### Calculated density of states near the Fermi level and maximum atomic spin moment for single layers

I calculated the density of states near the Fermi level and maximum atomic spin moment of 14 single layers with PW91 in FLEUR, and the table below lists the results. I used structures relaxed with PBEsol as input for these calculations.

<table>
<tr><th>crystal</th><th>DOS within 0.2 eV of the Fermi level (states/eV per atom)</th><th>max. spin moment of an atom (μB)</th></tr>
<tr><td>Ni2AsI</td><td>1.430</td><td>0.322</td></tr>
<tr><td>V3Se4</td><td>0.984</td><td>2.132</td></tr>
<tr><td>FeClO</td><td>0.906</td><td>3.340</td></tr>
<tr><td>CoI2</td><td>0.818</td><td>0.898</td></tr>
<tr><td>VClO</td><td>0.770</td><td>1.678</td></tr>
<tr><td>Fe2AsI</td><td>0.699</td><td>2.296</td></tr>
<tr><td>VSe2</td><td>0.623</td><td>0.389</td></tr>
<tr><td>MnFeTe2</td><td>0.614</td><td>2.073</td></tr>
<tr><td>V3Se4S2</td><td>0.587</td><td>0.394</td></tr>
<tr><td>HfVTe4</td><td>0.505</td><td>1.384</td></tr>
<tr><td>Cr3Se4</td><td>0.473</td><td>3.393</td></tr>
<tr><td>HfVS4</td><td>0.445</td><td>0.964</td></tr>
<tr><td>HfVSe4</td><td>0.426</td><td>1.138</td></tr>
<tr><td>CoNiO4</td><td>0.412</td><td>0.748</td></tr>
</table>

In this set the maximum atomic spin moment is smallest for Ni2AsI (0.322 μB) and largest for Cr3Se4 (3.393 μB). There is no clear tendency linking the maximum atomic spin moment to the density of states near the Fermi level among these crystals.

The 3 crystals that contain iron have a mean maximum atomic spin moment of 2.570 μB, the others one of 1.222 μB. A similar density of states near the Fermi level does not mean a similar maximum atomic spin moment here: VSe2 has 0.623 states/eV per atom and 0.389 μB, MnFeTe2 has 0.614 states/eV per atom and 2.073 μB.